## Computed band gap, electron affinity and ionisation energy, films that contain aluminium

Below are band gap, electron affinity and ionisation energy of 6 films that contain aluminium. All values come from r2SCAN+rVV10 calculations run in the unnamed plane-wave code. Relaxation was done separately, with r2SCAN, ahead of these calculations.

```
crystal             crystal structure   film  band gap (eV)  electron affinity (eV)  ionisation energy (eV)
AlInP2(11-20)                     R3m  6.0 Å          0.926                   4.773                    5.70
AlGa2InSb4(11-20)                 R3m  8.8 Å          0.952                   3.929                    4.88
Al2GaIn2As5(11-20)                R3m  8.3 Å          1.455                   3.939                    5.39
Al2Ga2AsP3(010)                    Cm  7.9 Å          1.550                   4.185                    5.74
Al2In3As5(11-20)                  R3m  4.2 Å          2.017                   3.563                    5.58
AlGaO3(010)                        Cc  8.4 Å          3.676                   3.729                    7.41
```

The electron affinity is largest for AlInP2(11-20) and smallest for Al2In3As5(11-20), at 4.773 eV and 3.563 eV. In most cases a larger band gap comes with a smaller electron affinity. Not every pair follows this. For Al2Ga2AsP3(010) the band gap is 1.550 eV, for AlGa2InSb4(11-20) it is 0.952 eV, yet the electron affinity of Al2Ga2AsP3(010), at 4.185 eV, is larger than the 3.929 eV of AlGa2InSb4(11-20).